Calculated minimum direct gap, interlayer binding energy, mean nearest-neighbour distance and layer spacing of sheets that contain indium

Listed below are 7 sheets that contain indium together with their minimum direct gap, interlayer binding energy, mean nearest-neighbour distance and layer spacing, as calculated with PBE+D3(BJ) using Quantum ESPRESSO 7.5.

```
crystal	form	minimum direct gap (eV)	binding energy of the two layers (J/m²)	mean nearest-neighbour distance (Å)	layer spacing (Å)
GaInS2	parallel, S over In	1.470	0.2907	2.45	7.896
GaInSeS	turned 180°, Se over a hollow	1.139	0.2955	2.51	8.015
InS	parallel, S over In	1.404	0.2853	2.53	8.051
GaInSe2	parallel, Se over Ga	1.081	0.3004	2.57	8.159
In2SeS	turned 180°, S over In	1.247	0.2915	2.60	8.247
InSe	parallel, Se over a hollow	1.094	0.2959	2.66	8.318
InTe	turned 180°, Te over In	1.108	0.2997	2.82	8.798
```

The highest interlayer binding energy in the table belongs to GaInSe2 (0.3004 J/m²), the lowest to InS (0.2853 J/m²). Crystals with a higher interlayer binding energy tend to have a smaller minimum direct gap. One counterexample is GaInS2, whose interlayer binding energy of 0.2907 J/m² is higher than that of InS (0.2853 J/m²). Its minimum direct gap of 1.470 eV is nevertheless larger than the 1.404 eV found for InS. Splitting the table by whether the crystals contain sulfur gives a mean interlayer binding energy of 0.2908 J/m² for those 4 and 0.2987 J/m² for the rest.